Mean nearest-neighbour distance and band gap of films with (11-20) faces that contain arsenic

The following table reports the mean nearest-neighbour distance and band gap of 17 films with (11-20) faces that contain arsenic. All values were computed at the PBEsol level with VASP 6.6.1.

| crystal | crystal structure | film | mean nearest-neighbour distance (Å) | band gap (eV) |
|---|---|---|---|---|
| AlBAsN(11-20) | R3m | 4.9 Å | 1.71 | 0.3 |
| RbAsF6(11-20) | R-3 | 7.6 Å | 1.91 | 5.4 |
| Ga4AsPN2(11-20) | – | 7 Å, P at the surface | 2.02 | 0.6 |
| AlGaAsN(11-20) | R3m | 7.0 Å | 2.02 | 0.8 |
| GaInAsN(11-20) | P3m1 | 7.2 Å | 2.15 | 0.3 |
| Ga5As4P(11-20) | R3m | 4.0 Å | 2.37 | 1.6 |
| Al2AsP(11-20) | P3m1 | 15.7 Å | 2.38 | 1.5 |
| Ga3As2P(11-20) | P3m1 | 5.9 Å | 2.39 | 0.2 |
| ZnSiSbAs(11-20) | R3m | 6.1 Å | 2.42 | 0.0 |
| AlGa2In2As5(11-20) | R3m | 4.1 Å | 2.46 | 1.6 |
| AlIn4AsP4(11-20) | R3m | 6.2 Å | 2.48 | 0.5 |
| AlInAs2(11-20) | P3m1 | 8.3 Å | 2.49 | 1.4 |
| ZnCdAsI(11-20) | R3m | 8.9 Å | 2.49 | 1.3 |
| AlGa2Sb2As(11-20) | P3m1 | 4.2 Å | 2.51 | 1.3 |
| In2AsP(11-20) | R3m | 6.3 Å | 2.56 | 0.5 |
| GaIn4Sb3As2(11-20) | R3m | 4.4 Å | 2.64 | 1.2 |
| SbAs(11-20) | R3m | 18.3 Å | 2.66 | 0.0 |

Among the crystals considered, SbAs(11-20) has the largest mean nearest-neighbour distance (2.66 Å) and AlBAsN(11-20) the smallest (1.71 Å). In the present data, the mean nearest-neighbour distance gives no reliable indication of the band gap.